### Crystals of two elements: elastic constant C44, volume per atom and shear modulus

Here we collect calculated elastic constant C44, volume per atom and shear modulus for 19 crystals of two elements. The calculations used SevenNet-l3i5 and were run in SevenNet.

| crystal | structure | C44 (GPa) | volume per atom (Å³) | shear modulus (GPa) |
|---|---|---|---|---|
| TiIr7 | Fm-3m | 181.76 | 14.420 | 127.9 |
| Ni4Ir5 | I4/mmm | 146.93 | 13.092 | 104.1 |
| SiC | wurtzite | 103.87 | 10.501 | 122.8 |
| Ni7Au | P4/mmm | 98.68 | 11.734 | 65.3 |
| AlNi | CsCl type | 75.08 | 12.022 | 45.2 |
| ZrPt3 | Cu3Au type | 72.78 | 16.669 | 66.2 |
| V2Mn | CdI2 type | 45.21 | 12.610 | 61.7 |
| CoGe | CsCl type | 41.26 | 12.346 | 21.5 |
| GaP | rock salt | 28.79 | 16.608 | 41.9 |
| ZrAs | rock salt | 24.42 | 20.582 | 44.8 |
| Ti3Ni2 | P-3m1 | 23.57 | 15.611 | 23.9 |
| NiSi2 | fluorite | 22.98 | 13.381 | 17.2 |
| Co3Cu5 | P-6m2 | 22.68 | 12.392 | 37.4 |
| PtSe | rock salt | 20.56 | 18.666 | 32.7 |
| Ca3Ag2 | P4/mbm | 18.80 | 29.465 | 12.4 |
| NbN | rock salt | 15.19 | 11.036 | 49.8 |
| Ge3Sb4 | P31c | 6.43 | 31.851 | 6.4 |
| Ba2Si | antifluorite | 5.25 | 43.876 | 8.6 |
| TiO2 | P6_222 | 2.71 | 20.210 | 8.4 |

Looking at the shear modulus column, the largest value is 127.9 GPa for TiIr7 and the smallest is 6.4 GPa for Ge3Sb4. The shear modulus and the elastic constant C44 tend to go together in this table: a higher shear modulus usually comes with a higher elastic constant C44. NbN and CoGe go against this trend. NbN has the higher shear modulus of the two (49.8 GPa against 21.5 GPa), yet its elastic constant C44 (15.19 GPa) is lower than that of CoGe (41.26 GPa).